Calculations with rev-vdW-DF2 in VASP supplied the mean nearest-neighbour distance and formation energy shown for the 11 crystals that contain sulfur in this table.

```
crystal	mean nearest-neighbour distance (Å)	formation energy (eV/atom)
Ge2SeS (P4/mmm)	2.7675	-0.2826
Ti2Te3S (P3m1)	2.6714	-0.7842
Re3WTe7S (Pm)	2.6479	-0.0347
Nb4Te5S3 (Pm)	2.6115	-0.6955
ZrSn2S6 (C2/m)	2.5754	-0.8658
W3MoTe3S5 (Pm)	2.4887	-0.6312
TaNbS4 (C2/m)	2.4698	-1.2133
Ga3In5S8 (Cm)	2.4266	-0.6359
VSbS4 (P2/m)	2.4088	-0.6087
Fe2SeSO (P-6m2)	2.1956	-0.5412
FeS (P4/nmm)	2.1652	-0.6222
```

Whatever the formation energy, the mean nearest-neighbour distance varies without any evident dependence on it in this set.